### Median optical transition energy, reflectance at 589 nm and refractive index at 193 nm in a set of crystals that contain oxygen

This section reports calculated values of the median optical transition energy, reflectance at 589 nm and refractive index at 193 nm for 13 crystals that contain oxygen. All calculations were carried out in VASP at the PBEsol level.

| crystal | structure | median optical transition energy (eV) | reflectance at 589 nm (%) | refractive index at 193 nm |
|---|---|---|---|---|
| VAuO3 | R-3 | 2.3 | 43.97 | 1.92 |
| TiNiO3 | R-3 | 3.8 | 31.36 | 1.50 |
| ZrGeO3 | cubic perovskite | 4.4 | 30.85 | 1.51 |
| ScTaSn2O6 | Fm-3m | 5.0 | 27.67 | 1.64 |
| Ti2SnPbO6 | I4mm | 5.7 | 26.31 | 2.47 |
| TiO2 | Pbca | 5.0 | 25.17 | 2.26 |
| K2TaNbO6 | R3m | 5.6 | 20.58 | 1.06 |
| Li3BiO4 | I-43m | 6.3 | 17.94 | 2.14 |
| LaLu2YO6 | Pmn2_1 | 8.2 | 14.97 | 2.77 |
| LaLu4Y3O12 | Pm | 8.3 | 14.73 | 2.80 |
| Mg4SeO3 | Pm-3m | 7.9 | 13.79 | 2.42 |
| Li3TaO4 | I-43m | 8.8 | 13.14 | 1.99 |
| Li8GeSnO8 | Amm2 | 9.1 | 9.55 | 2.14 |

The crystals Li8GeSnO8 and VAuO3 mark the two ends of the range in median optical transition energy, with 9.1 eV and 2.3 eV, respectively. As a rule, though not without exceptions, a higher reflectance at 589 nm is accompanied by a lower median optical transition energy.

A counterexample is provided by Ti2SnPbO6 and TiO2. The former has the higher reflectance at 589 nm, 26.31 % as opposed to 25.17 %, but the higher median optical transition energy, 5.7 eV as opposed to 5.0 eV. Taken as a group, the 3 crystals that contain lithium have a mean median optical transition energy of 8.1 eV, against 5.6 eV for the rest of the table.